### Crystals of space group P-6m2 that contain fluorine compared by band gap and lattice parameter a

Calculations with r2SCAN, run in VASP, provide the band gap and lattice parameter a of the 8 crystals of space group P-6m2 that contain fluorine in the table below.

| crystal | band gap (eV) | a (Å) |
|---|---|---|
| ScZn2Se3F | 1.3 | 3.7669 |
| Zn2PF | 0.0 | 4.0591 |
| NaZnCO3F | 2.8 | 4.8748 |
| KZnCO3F | 2.1 | 4.9755 |
| RbZnCO3F | 1.7 | 5.0146 |
| KCaCO3F | 5.0 | 5.0860 |
| SrAgCO3F | 2.3 | 5.1681 |
| NaSrCO3F | 4.2 | 5.1957 |

Of all entries, KCaCO3F has the largest band gap, at 5.0 eV, and Zn2PF the smallest band gap, at 0.0 eV. The band gap and the lattice parameter a tend to rise together: a larger band gap usually comes with a larger lattice parameter a. The tendency does not hold for NaZnCO3F and RbZnCO3F. Although NaZnCO3F has a larger band gap (2.8 eV against 1.7 eV), its lattice parameter a is smaller than that of RbZnCO3F (4.8748 Å against 5.0146 Å). The series NaZnCO3F 2.8 eV, KZnCO3F 2.1 eV, RbZnCO3F 1.7 eV replaces one element by heavier members of its group, and the band gap falls at every step.